The table covers 9 crystals of space group R-3c. Their formation energy, mean nearest-neighbour distance and density were not measured but calculated, using LDA as implemented in VASP 6.6.1.

```
crystal	formation energy (eV/atom)	mean nearest-neighbour distance (Å)	density (g/cm³)
Na2Cl3	-1.3779	2.694	2.33
In2S3	-0.6677	2.538	5.04
Cu5W	0.3367	2.524	11.70
TaCu5	0.1537	2.516	11.36
Li2Cl3	-1.4581	2.363	2.33
Y2O3	-3.9499	2.208	5.38
LuYO3	-3.8937	2.143	7.88
TaCuO3	-2.3594	1.951	9.07
LiNbO3	-2.9323	1.936	4.77
```

At the two ends of the range of mean nearest-neighbour distance stood Na2Cl3 with 2.694 Å and LiNbO3 with 1.936 Å. Where the formation energy was higher, the mean nearest-neighbour distance was mostly larger too. An example that did not follow was Cu5W against Na2Cl3. The formation energy was 0.3367 eV/atom for Cu5W and −1.3779 eV/atom for Na2Cl3, yet the mean nearest-neighbour distance of Cu5W (2.524 Å) was smaller than that of Na2Cl3 (2.694 Å).